### Calculated effective hole masses of crystals of four elements

Calculated with rev-vdW-DF2 in VASP, the effective hole masses of 6 crystals of four elements are collected in the table below. Unlike the other columns, the mean atomic mass comes from the formula rather than from the calculations.

```
crystal      structure  hole mass (mₑ)  mean atomic mass (u)
Ge3SnSe4S4          P1            0.47                 65.06
W2Mo2Te3Se5       P3m1            1.35                111.44
HfPt2SnS8         P2/m            0.71                 78.65
GeBiSbS4           R3m            0.41                 75.94
WMo3Te7Se         P3m1            1.58                120.32
W3MoTeSe7         P3m1            1.44                110.66
```

Among these crystals, WMo3Te7Se has the largest effective hole mass, at 1.58 mₑ, while GeBiSbS4 has the smallest, at 0.41 mₑ. Crystals with a higher mean atomic mass mostly have a larger effective hole mass as well. An exception is W2Mo2Te3Se5 against W3MoTeSe7: W2Mo2Te3Se5 has the higher mean atomic mass of the two (111.44 u against 110.66 u), yet its effective hole mass of 1.35 mₑ is smaller than that of W3MoTeSe7 (1.44 mₑ). Of the entries, 3 contain sulfur, and their mean effective hole mass is 0.53 mₑ, compared with 1.46 mₑ for the remaining crystals.